### Computed band gap, volume per atom and density for a set of crystals of space group Pc

For each of the 10 crystals of space group Pc below, the band gap, volume per atom and density were calculated with PBEsol, using CP2K.

```
crystal    band gap (eV)  volume per atom (Å³)  density (g/cm³)
KH2Br3O             2.11                  23.3            3.020
Li2MnSnS4           0.96                  21.9            2.987
TiSnS4              0.00                  19.5            4.188
HfVS4               0.00                  18.2            5.452
SnSiO4              2.72                  17.4            3.345
TaNbP2              0.00                  15.6            8.932
ZrSnS4              0.17                  20.9            4.474
SiGeO4              4.16                  15.3            2.980
HfSnS4              0.15                  20.6            5.705
HfTiSe4             0.24                  22.1            6.790
```

Moving one element down its group gives the series TiSnS4 0.00 eV, ZrSnS4 0.17 eV, HfSnS4 0.15 eV. The band gap goes up at some steps and down at others. Where the band gap is larger, the density is usually lower, although the relation is not strict. HfTiSe4 does not follow this pattern: its band gap is larger than that of TiSnS4 (0.24 eV against 0.00 eV), yet its density is higher (6.790 g/cm³ against 4.188 g/cm³). Averaged over the 3 crystals that contain oxygen, the band gap is 3.00 eV, compared with 0.22 eV for the others.